This table covers 6 crystals of space group P6_3/mmc. Listed are degree of spin polarisation near the Fermi level and density of states near the Fermi level, calculated at the r2SCAN level with GPAW. Geometries come from an earlier relaxation with PBEsol.

| crystal | degree of spin polarisation (%) | DOS within 0.2 eV of the Fermi level (states/eV per atom) |
|---|---|---|
| YCrGe3 | 2.80 | 0.346 |
| LaCrGe3 | 8.09 | 0.409 |
| Fe3Ge | 14.16 | 0.537 |
| Fe3Sn | 30.42 | 0.528 |
| GaFe3 | 31.64 | 0.498 |
| FeSi | 51.44 | 0.723 |

Density of states near the Fermi level generally follows degree of spin polarisation near the Fermi level: crystals whose degree of spin polarisation near the Fermi level is higher mostly have a higher density of states near the Fermi level. GaFe3 and Fe3Ge do not fit this pattern. Degree of spin polarisation near the Fermi level is higher for GaFe3 (31.64 % against 14.16 %), while its density of states near the Fermi level is lower (0.498 states/eV per atom against 0.537 states/eV per atom).